# Crystals that contain sodium: volume per atom and band gap

For 6 crystals that contain sodium, the volume per atom and band gap were calculated with PBE in Quantum ESPRESSO. The values are given below.

| crystal | volume per atom (Å³) | band gap (eV) |
|---|---|---|
| NaAlMo2O8 (P2) | 11.18 | 2.32 |
| KNaAu2S2 (Amm2) | 27.54 | 1.95 |
| K5NaSe3 (P-62m) | 37.69 | 1.16 |
| NaFe2O3 (P-3m1) | 10.72 | 0.00 |
| NaScTeS (P2/m) | 23.08 | 0.00 |
| NaAu2Br2Cl (P3m1) | 24.56 | 0.00 |

The volume per atom does not follow the band gap in any clear way here. K5NaSe3 has the largest volume per atom (37.69 Å³) and NaFe2O3 the smallest volume per atom (10.72 Å³).